### Calculated effective electron mass, effective hole mass, minimum direct gap and mean nearest-neighbour distance for crystals of three elements

This entry covers 7 crystals of three elements. Their effective electron mass, effective hole mass, minimum direct gap and mean nearest-neighbour distance come from PBE calculations run in the unnamed code.

| crystal | electron mass (mₑ) | hole mass (mₑ) | minimum direct gap (eV) | mean nearest-neighbour distance (Å) |
|---|---|---|---|---|
| ZnSnP2 (I-42d) | 0.1 | 0.13 | 0.682 | 2.44 |
| ZnPbTe2 (R3m) | 0.4 | 0.43 | 1.384 | 2.80 |
| Mg4As2O9 (P-3) | 0.4 | 2.37 | 1.502 | 1.90 |
| K5LiS6 (Amm2) | 0.6 | 2.22 | 1.714 | 2.60 |
| YNbO4 (Cmmm) | 0.9 | 2.45 | 2.429 | 2.03 |
| ZrHfO4 (P4/mmm) | 0.9 | 0.72 | 3.357 | 2.21 |
| NaGaF4 (I-4m2) | 0.6 | 2.94 | 4.655 | 1.94 |

ZnPbTe2 has the largest mean nearest-neighbour distance in the table, at 2.80 Å, and Mg4As2O9 the smallest, at 1.90 Å. In general, where the mean nearest-neighbour distance is larger, the effective hole mass is smaller, with some exceptions. ZnPbTe2 does not fit this tendency. Its mean nearest-neighbour distance is larger than that of ZnSnP2 (2.80 Å against 2.44 Å), yet its effective hole mass is larger (0.43 mₑ against 0.13 mₑ).